Table of density of states near the Fermi level, outward shift of the neighbours and defect formation energy for carbon vacancies

This table contains 10 carbon vacancies. For each, the density of states near the Fermi level, outward shift of the neighbours and defect formation energy were calculated with PBEsol in VASP 6.6.1.

| crystal | crystal structure | defect | DOS within 0.4 eV of the Fermi level (states/eV per atom) | mean outward shift of neighbours (Å) | defect formation energy (eV) |
|---|---|---|---|---|---|
| HfTaC2 | R-3m | C vacancy, cell of 27 atoms | 0.25 | 0.1 | 0.941 |
| ZrTa2C3 | Immm | C vacancy (site 2 of 2), cell of 29 atoms | 0.29 | 0.1 | 0.729 |
| TiNbAlC | P-6m2 | C vacancy, cell of 31 atoms | 0.47 | 0.0 | 3.239 |
| ZrWC2 | R-3m | C vacancy, cell of 27 atoms | 0.33 | 0.1 | 0.272 |
| ScZr2CN2 | P3m1 | C vacancy, cell of 23 atoms | 0.25 | 0.1 | 1.229 |
| Zr3HfC4 | P4/mmm | C vacancy (next to 6 Zr), cell of 31 atoms | 0.21 | 0.1 | 1.249 |
| Hf2CN | R-3m | C vacancy, cell of 31 atoms | 0.24 | 0.1 | 1.752 |
| Zr2Hf2C3N | R-3m | C vacancy (next to 6 Zr), cell of 31 atoms | 0.22 | 0.1 | 1.503 |
| Nb2C | Pnma | C vacancy, cell of 23 atoms | 0.60 | 0.0 | 3.053 |
| Nb2AsC | P6_3/mmc | C vacancy, cell of 31 atoms | 0.36 | 0.0 | 1.873 |

Of all entries, the C vacancy in TiNbAlC has the highest defect formation energy (3.239 eV) and the C vacancy in ZrWC2 the lowest defect formation energy (0.272 eV). As a tendency, the crystals with the higher defect formation energies have the smaller outward shifts of the neighbours. A mean defect formation energy of 2.722 eV is found for the 3 crystals that contain niobium, compared with 1.096 eV for the rest.

Defect energies are given for neutral defects, with atoms exchanged with the pure elements.